## Density and density of states near the Fermi level in crystals of two elements

Listed below are 11 crystals of two elements with their density and density of states near the Fermi level, as computed with LDA in CP2K.

<table>
<tr><th>crystal</th><th>density (g/cm³)</th><th>DOS within 0.2 eV of the Fermi level (states/eV per atom)</th></tr>
<tr><td>In2Se3 (R-3m)</td><td>6.45</td><td>0.132</td></tr>
<tr><td>Si5Pb3 (Amm2)</td><td>6.29</td><td>0.156</td></tr>
<tr><td>ZrN (rock salt)</td><td>7.56</td><td>0.317</td></tr>
<tr><td>MgAl (R-3m)</td><td>2.26</td><td>0.366</td></tr>
<tr><td>In2Cu (I4/mcm)</td><td>8.69</td><td>0.371</td></tr>
<tr><td>GaSe (rock salt)</td><td>6.30</td><td>0.377</td></tr>
<tr><td>Si2Sn (antifluorite)</td><td>4.40</td><td>0.561</td></tr>
<tr><td>VSi2 (P6_422)</td><td>4.86</td><td>0.571</td></tr>
<tr><td>Ca2P (R-3m)</td><td>1.89</td><td>0.670</td></tr>
<tr><td>Ni3O2 (R-3m)</td><td>6.72</td><td>0.782</td></tr>
<tr><td>Ti3Sn (P6_3/mmc)</td><td>6.46</td><td>1.012</td></tr>
</table>

The density of states near the Fermi level is highest for Ti3Sn, at 1.012 states/eV per atom, and lowest for In2Se3, at 0.132 states/eV per atom. For these crystals, the density of states near the Fermi level and the density appear unrelated. The density of states near the Fermi level of MgAl (0.366 states/eV per atom) is close to that of In2Cu (0.371 states/eV per atom). Their density, however, differs clearly, at 2.26 g/cm³ and 8.69 g/cm³.